Calculated energy above the bulk and electron affinity of 8 sheets that contain tellurium (r2SCAN+D3(BJ), VASP).

| crystal | form | energy above the bulk (J/m²) | electron affinity (eV) |
|---|---|---|---|
| AlTe | 2 layers | 0.237 | 3.2 |
| TeSeO6 | single layer | 0.260 | 6.4 |
| In2Te5 | single layer | 0.296 | 3.9 |
| Bi2Te2S | single layer | 0.307 | 4.4 |
| Hf3Te2Se2S2 | single layer | 0.320 | 4.9 |
| Sb4Te3Se3 | single layer | 0.327 | 4.5 |
| Hf3Te2Se3S | 2 layers | 0.336 | 4.8 |
| As2Te3 | 2 layers | 0.435 | 4.2 |

The energy above the bulk is highest for As2Te3 (0.435 J/m²) and lowest for AlTe (0.237 J/m²). Energy above the bulk and electron affinity show no clear relation in this table.